# Computed effective electron mass and effective hole mass for crystals of space group C2/m that contain oxygen

We calculated the effective electron mass and effective hole mass of 8 crystals of space group C2/m that contain oxygen with PBEsol, using VASP 6.6.1, and collected the results in the table. The structures themselves were relaxed with PBE, not with the method used for the values. The mean atomic mass is not a calculated result. It follows directly from the formula.

```
crystal,electron mass (mₑ),hole mass (mₑ),mean atomic mass (u)
Sc2Si2O7,1.971,3.175,23.5
Lu2Si2O7,0.449,2.598,47.1
Pb2SO5,0.582,1.929,65.8
Hf2SiGeO8,0.387,1.738,48.8
NaZr2BiO6,1.542,1.731,51.0
HfSn3O8,0.256,1.562,55.2
SiGeSn2O8,0.206,1.404,38.8
HgSiO3,0.190,1.361,55.3
```

Sc2Si2O7 has the largest effective electron mass, 1.971 mₑ, and HgSiO3 the smallest, 0.190 mₑ. Where the effective hole mass is larger, the effective electron mass is usually larger too. NaZr2BiO6 and Lu2Si2O7 break the rule: Lu2Si2O7 has a larger effective hole mass (2.598 mₑ against 1.731 mₑ) and still a smaller effective electron mass (0.449 mₑ against 1.542 mₑ). Hf2SiGeO8 and NaZr2BiO6 have nearly the same effective hole mass (1.738 mₑ and 1.731 mₑ), but their effective electron mass differs clearly: 0.387 mₑ against 1.542 mₑ.